**Outward shift of the neighbours and maximum shift of a host atom calculated for point defects in crystals that contain selenium**

This table reports the outward shift of the neighbours and maximum shift of a host atom of 13 point defects in crystals that contain selenium, calculated with PBE+D3(BJ) using the unnamed plane-wave code.

```
crystal     crystal structure                                                                  defect  mean outward shift of neighbours (Å)  max. shift of a host atom (Å)
InSe                 P6_3/mmc  Se vacancy, −4.5% biaxial strain in the (0001) plane, cell of 31 atoms                                  -0.3                           0.28
HfTaTeSe3                  Pm                    Hf vacancy (next to 3 Se and 3 Te), cell of 23 atoms                                  -0.1                           0.20
BiSb3Te5Se                R3m                       Sb-on-Te antisite (site 3 of 5), cell of 30 atoms                                  -0.1                           0.11
WSeS                       Pm                              Se vacancy (site 3 of 4), cell of 23 atoms                                  -0.1                           0.10
Mo2TeSe3                 P3m1                              Se vacancy (site 2 of 3), cell of 23 atoms                                  -0.1                           0.07
NbSn2Se2S4               P3m1                       S-on-Se antisite (next to 3 Nb), cell of 36 atoms                                  -0.1                           0.06
Mo4Te3Se4S               P3m1                       Se-on-Te antisite (site 1 of 3), cell of 48 atoms                                   0.0                           0.04
WMo3Se6S2                P3m1                              Se vacancy (site 4 of 6), cell of 35 atoms                                   0.0                           0.04
Nb2W2Se7S                P3m1                              Nb vacancy (site 1 of 2), cell of 47 atoms                                   0.0                           0.06
NbMoSe4                    Cm                                     Nb-on-Mo antisite, cell of 36 atoms                                   0.0                           0.08
TaMoSe2S2               P-6m2                                     Se-on-Mo antisite, cell of 24 atoms                                   0.1                           0.18
Zr3TiSe7S                P3m1                              Se vacancy (site 3 of 7), cell of 35 atoms                                   0.3                           0.28
HfSeS                    P3m1   S vacancy, +1.5% biaxial strain in the (0001) plane, cell of 26 atoms                                   0.3                           0.34
```

The 3 crystals that contain niobium have a mean maximum shift of a host atom of 0.07 Å, compared with 0.16 Å for the rest. Comparing the outward shift of the neighbours with the maximum shift of a host atom across the table reveals no systematic trend.